The values in this table come from r2SCAN+rVV10 calculations in the unnamed plane-wave code and cover the distance to the site's neighbours, maximum atomic spin moment and change in volume per atom of 18 point defects in crystals that contain cobalt.

| crystal | crystal structure | defect | mean distance to neighbours (Å) | max. spin moment of an atom (μB) | change in volume (%) |
|---|---|---|---|---|---|
| La2MgCoO6 | R-3 | Rh-doped, cell of 40 atoms | 1.9582 | 0.751 | 1.60 |
| Al4CoNi3 | P4/mmm | Au-doped, cell of 64 atoms | 2.5795 | 1.235 | 1.25 |
| NbAlCo2 | Heusler | Ge-doped, cell of 32 atoms | 2.5653 | 1.236 | 0.03 |
| BaCo2Ge2 | I4/mmm | 25% Zn | 2.4870 | 1.317 | 5.06 |
| Co3Si | P6_3/mmc | Al-doped, cell of 24 atoms | 2.4867 | 1.429 | 5.26 |
| CoPtO2 | R-3m | Ni-doped, cell of 28 atoms | 1.9515 | 1.450 | 0.66 |
| Co2B | I4/mcm | P-doped, cell of 24 atoms | 2.1974 | 1.459 | 2.79 |
| Co3CuN | Pm-3m | B-doped, cell of 40 atoms | 1.8789 | 1.664 | 0.82 |
| Co | hcp | As-doped, cell of 36 atoms | 2.5072 | 1.857 | 1.15 |
| CoNiCu2 | Cm | Al-doped, cell of 24 atoms | 2.5152 | 1.959 | 0.84 |
| CoRh | R-3m | Ni-doped, cell of 32 atoms | 2.5662 | 2.184 | -0.90 |
| Al3Co | P4/mmm | Mn-doped, cell of 32 atoms | 2.5874 | 2.826 | 1.06 |
| AlFeCo2 | Heusler | Ge-doped, cell of 32 atoms | 2.4334 | 2.971 | 0.21 |
| Fe4Co3Ni | Im-3m | Mn-doped, cell of 32 atoms | 2.4575 | 3.077 | 0.25 |
| FeCo2Si | Heusler | Cu-doped, cell of 32 atoms | 2.4354 | 3.120 | 0.39 |
| FeCo2Ge | Heusler | Sn-doped, cell of 32 atoms | 2.5443 | 3.155 | 1.79 |
| CoPdO2 | R-3m | 14.3% Fe | 1.9262 | 3.388 | -0.27 |
| CoSi | P2_13 | Mn-doped, cell of 32 atoms | 2.5562 | 3.614 | 1.55 |

Mn-doped Al3Co has the largest distance to the site's neighbours in the table, at 2.5874 Å, and B-doped Co3CuN the smallest, at 1.8789 Å. Sorting by change in volume per atom leaves the distance to the site's neighbours without a recognizable pattern. The 3 crystals that contain oxygen have a mean distance to the site's neighbours of 1.9453 Å, the others a mean of 2.4532 Å.